# Distance to the site's neighbours and change in volume per atom of point defects in crystals that contain aluminium

Listed below are the distance to the site's neighbours and change in volume per atom of 8 point defects in crystals that contain aluminium, as calculated with MACE-MPA-0 in MACE.

```
crystal     crystal structure                                                             defect  mean distance to neighbours (Å)  change in volume (%)
AlGaSbP                   R3m                                          C-doped, cell of 28 atoms                            2.081                  -3.3
TiAlCu2               Heusler                                                            12.5% V                            2.601                  -0.5
Al2GaInO6               P-3m1                                                           16.7% Cl                            2.608                  15.6
Al3Ag                  P4/mmm  Cd-doped, −1% biaxial strain in the (001) plane, cell of 32 atoms                            2.915                   0.8
Al3GaAsP3                  Cm  Si-doped, −1% biaxial strain in the (001) plane, cell of 32 atoms                            2.307                  -0.7
LiAl2AgPd4               R-3m                                                             25% Cd                            2.940                   3.4
Hf3Al2W3C4               P3m1                                         Zr-doped, cell of 48 atoms                            2.262                   0.2
Al7Cd                    P2/m                                                           7.14% Zn                            2.879                  -0.2
```

Of all entries, Al2GaInO6 with 16.7% Cl has the largest change in volume per atom (15.6 %) and C-doped AlGaSbP the smallest (-3.3 %). A larger distance to the site's neighbours usually goes with a larger change in volume per atom in this table, with some exceptions. For TiAlCu2 with 12.5% V and Zr-doped Hf3Al2W3C4 the tendency is reversed: distance to the site's neighbours 2.601 Å against 2.262 Å, change in volume per atom -0.5 % against 0.2 %, so TiAlCu2 with 12.5% V has the larger distance to the site's neighbours but the smaller change in volume per atom.